## Computed bulk modulus, volume per atom, Debye temperature and shear modulus of crystals that contain tin

This table collects bulk modulus, volume per atom, Debye temperature and shear modulus for 8 crystals that contain tin, each calculated with MACE-MPA-0 in MACE.

| crystal | bulk modulus (GPa) | volume per atom (Å³) | elastic Debye temperature (K) | shear modulus (GPa) |
|---|---|---|---|---|
| ZnSn4Te5 (I4/mmm) | 36.53 | 31.150 | 182 | 19 |
| SnPbBi2Cl2O4 (Amm2) | 48.68 | 19.967 | 183 | 16 |
| Si6GeSn4C (Pc) | 59.00 | 22.431 | 265 | 22 |
| ZnSnAsP (I2_12_12_1) | 66.26 | 24.683 | 278 | 29 |
| Cd2SnO4 (Pbam) | 135.61 | 13.202 | 347 | 44 |
| CuRu2Sn (Heusler) | 176.18 | 15.005 | 348 | 70 |
| Hf2SnPbO6 (P4/mmm) | 170.91 | 14.299 | 401 | 77 |
| Ni3Sn (Cu3Au type) | 169.76 | 12.894 | 415 | 81 |

As a rule, the entries with a higher bulk modulus are also those with a higher Debye temperature. The trend does not hold for CuRu2Sn and Ni3Sn. Although the bulk modulus of CuRu2Sn is higher (176.18 GPa versus 169.76 GPa), its Debye temperature is lower (348 K versus 415 K).